The table below lists the change in volume per atom and distance to the site's neighbours of 9 point defects in crystals that contain tin, all calculated with TPSS in VASP 6.6.1.

```
crystal     crystal structure                      defect  change in volume (%)  mean distance to neighbours (Å)
SnC               zinc blende                       25% B                 -17.4                           1.7421
ThPdSn           half-Heusler                      25% As                  -2.0                           2.9126
Ca2Sn3Pb3               P-4m2                       25% Y                  -1.1                           3.3863
SnSb                rock salt  Bi-doped, cell of 32 atoms                   0.8                           3.1340
CuAg4AuSn4                 Pm                    12.5% Pb                   1.0                           3.0254
SiGe5Sn2                 P3m1                      25% Sb                   1.0                           2.6875
Cu3Ag3Sn2                  Pm                    16.7% Cd                   2.2                           2.9601
Sn2TeS3                  Ima2                    16.7% Cl                   2.6                           2.8231
SnO2                   rutile                      25% Ge                  35.3                           2.6015
```

Among these crystals, the largest change in volume per atom belongs to SnO2 with 25% Ge (35.3 %) and the smallest change in volume per atom to SnC with 25% B (-17.4 %). Comparing change in volume per atom with distance to the site's neighbours across the table reveals no clear pattern.